Table of effective hole mass and lattice parameter a for crystals with the rock-salt structure

The table lists the calculated effective hole mass and lattice parameter a of 12 crystals with the rock-salt structure, obtained with PBE in GPAW.

| crystal | hole mass (mₑ) | a (Å) |
|---|---|---|
| PbTe | 0.119 | 6.55 |
| SrSe | 0.440 | 6.30 |
| PbSe | 0.122 | 6.21 |
| GeTe | 0.030 | 6.00 |
| PbS | 0.138 | 6.00 |
| CaSe | 0.406 | 5.96 |
| BaO | 1.072 | 5.60 |
| MgS | 0.496 | 5.22 |
| SrO | 0.875 | 5.20 |
| CaO | 0.868 | 4.84 |
| ZnO | 0.788 | 4.33 |
| MgO | 0.855 | 4.25 |

In most cases the effective hole mass is smaller where the lattice parameter a is larger. BaO departs from this: its lattice parameter a is larger than that of ZnO (5.60 Å against 4.33 Å), yet its effective hole mass is larger (1.072 mₑ against 0.788 mₑ). In the series MgO 0.855 mₑ, CaO 0.868 mₑ, SrO 0.875 mₑ, BaO 1.072 mₑ, where one element moves down a group of the periodic table, the effective hole mass rises at each step.